Below are 8 crystals of space group I-4m2. The Young's modulus, elastic constant C33, minimum optical phonon frequency and Poisson's ratio shown for them are PET-OMat-S results from UPET.

| crystal | Young's modulus (GPa) | C33 (GPa) | min. optical phonon at Γ (cm⁻¹) | Poisson's ratio |
|---|---|---|---|---|
| Fe2CoNi | 115 | 188.7 | 182.39 | 0.382 |
| CoCuRhMo | 205 | 282.9 | 145.17 | 0.345 |
| Ti2Mo2CN | 213 | 237.9 | 117.09 | 0.315 |
| CaCoNiGe2 | 100 | 134.3 | 114.97 | 0.308 |
| Si6PbC7 | 355 | 326.8 | 88.09 | 0.180 |
| Zn4BeSe5 | 78 | 85.7 | 54.00 | 0.281 |
| Zn2HgTe2Se | 51 | 59.6 | 27.84 | 0.297 |
| GaIn2Bi3 | 39 | 44.5 | 24.89 | 0.300 |

Fe2CoNi has the highest Poisson's ratio here, 0.382. Si6PbC7 has the lowest, 0.180. Now compare the Poisson's ratio with the minimum optical phonon frequency. Crystals whose Poisson's ratio is higher mostly have a higher minimum optical phonon frequency too. This is a tendency, not a strict rule. GaIn2Bi3 and Si6PbC7 break the pattern. The Poisson's ratio of GaIn2Bi3 is higher: 0.300 against 0.180. But its minimum optical phonon frequency is lower: 24.89 cm⁻¹ against 88.09 cm⁻¹. Group the crystals. The 3 that contain cobalt have a mean Poisson's ratio of 0.345. The remaining ones have a mean of 0.275. We should keep in mind that not all of these crystals may be makeable. Calculations of this kind cannot show that. Some exist only on paper.